What follows is a table of 17 crystals that contain lead together with their shear modulus, formation energy and longitudinal speed of sound. The values are not measured but calculated, using PBEsol as implemented in the unnamed plane-wave code.

| crystal | structure | shear modulus (GPa) | formation energy (eV/atom) | longitudinal speed of sound (km/s) |
|---|---|---|---|---|
| CsRb3Pb4Br12 | Pm | 7.2 | −1.4035 | 2.2 |
| Ac2ZnPb | Heusler | 15.3 | −0.3496 | 2.7 |
| ThPb | R-3m | 33.0 | −0.2305 | 3.0 |
| ZrPb2 | Cmcm | 35.2 | −0.1291 | 3.4 |
| SrAl3Ge3Pb2H3 | R3 | 15.1 | −0.0829 | 3.5 |
| SiGePb | C2/m | 28.0 | 0.2536 | 3.8 |
| Lu2Pb2O7 | C2/m | 23.8 | −1.9973 | 4.0 |
| MgCdPb2P4 | I-4 | 23.3 | 0.0175 | 4.0 |
| In3Ru2Pb | Pmna | 53.5 | 0.0885 | 4.3 |
| Ge11Pb | P3m1 | 35.3 | 0.0946 | 4.3 |
| Sr2Al3Ge3PbH3 | R3 | 36.8 | −0.3139 | 4.5 |
| Si5Sn2Pb | Cmm2 | 33.6 | 0.2271 | 4.8 |
| NaLi3PbO4 | P-1 | 37.9 | −1.5614 | 4.8 |
| Si7Pb | Pm | 42.7 | 0.1755 | 6.0 |
| SrNb2PbO6 | Fm-3m | 59.1 | −2.4940 | 6.1 |
| Ba3Zr2PbO9 | P-3m1 | 84.2 | −2.8510 | 6.1 |
| Si7PbC8 | Pm | 155.3 | 0.0412 | 9.4 |

The highest shear modulus in the table belongs to Si7PbC8 and the lowest to CsRb3Pb4Br12, the two values being 155.3 GPa and 7.2 GPa. A tendency can be seen between the two properties, in that a higher shear modulus usually comes with a higher longitudinal speed of sound. The tendency does not hold everywhere. Compared with Lu2Pb2O7, ZrPb2 has the higher shear modulus (35.2 GPa against 23.8 GPa) but a longitudinal speed of sound that is lower, 3.4 km/s against 4.0 km/s.